For 7 crystals of two elements, the band gap and volume per atom were calculated with PBE+D3(BJ) in SIESTA 5.4.2. The values are given below.

```
crystal              band gap (eV)  volume per atom (Å³)
GaSb (wurtzite)               0.00                29.333
Na3Sb (P6_3/mmc)              0.61                28.041
Li3Bi (Fm-3m)                 0.36                17.654
Li2S (antifluorite)           3.39                14.766
SnF4 (I4/mmm)                 2.65                13.507
NaH (rock salt)               3.89                13.202
CaH2 (Pnma)                   3.02                11.344
```

Band gap: maximum for NaH (3.89 eV), minimum for GaSb (0.00 eV). Crystals with a larger band gap mostly have a smaller volume per atom. Na3Sb and Li3Bi run against this. Na3Sb has the larger band gap (0.61 eV against 0.36 eV), but its volume per atom, 28.041 Å³, is larger than the 17.654 Å³ of Li3Bi.